For 10 films with (110) faces, the minimum direct gap and ionisation energy were calculated with PW91 using PySCF 2.15.1 and are given below. All structures had been relaxed with PBEsol prior to these calculations.

| crystal | crystal structure | film | minimum direct gap (eV) | ionisation energy (eV) |
|---|---|---|---|---|
| SnS(110) | rock salt | 12.2 Å | 0.662 | 4.4 |
| AgCl(110) | rock salt | 9.6 Å | 0.944 | 5.5 |
| HgS(110) | zinc blende | 6.2 Å | 0.978 | 5.5 |
| SnSe2(110) | I-42d | 10.2 Å | 1.112 | 5.8 |
| AlP(110) | zinc blende | 9.7 Å | 1.289 | 5.8 |
| HgTe(110) | zinc blende | 4.6 Å | 1.399 | 5.0 |
| CdSe(110) | – | 9 Å, Se at the surface | 1.479 | 5.7 |
| CdS(110) | zinc blende | 6.2 Å | 1.852 | 5.9 |
| AlAgS2(110) | I-42d | 6.0 Å | 1.978 | 6.2 |
| BN(110) | zinc blende | 7.7 Å | 3.108 | 6.7 |

In most cases, the ionisation energy is higher where the minimum direct gap is larger. HgTe(110) departs from this trend: its minimum direct gap of 1.399 eV exceeds the 1.112 eV of SnSe2(110), yet its ionisation energy of 5.0 eV is lower than the 5.8 eV of SnSe2(110). With 3.108 eV, BN(110) shows the largest minimum direct gap. SnS(110) shows the smallest, with 0.662 eV.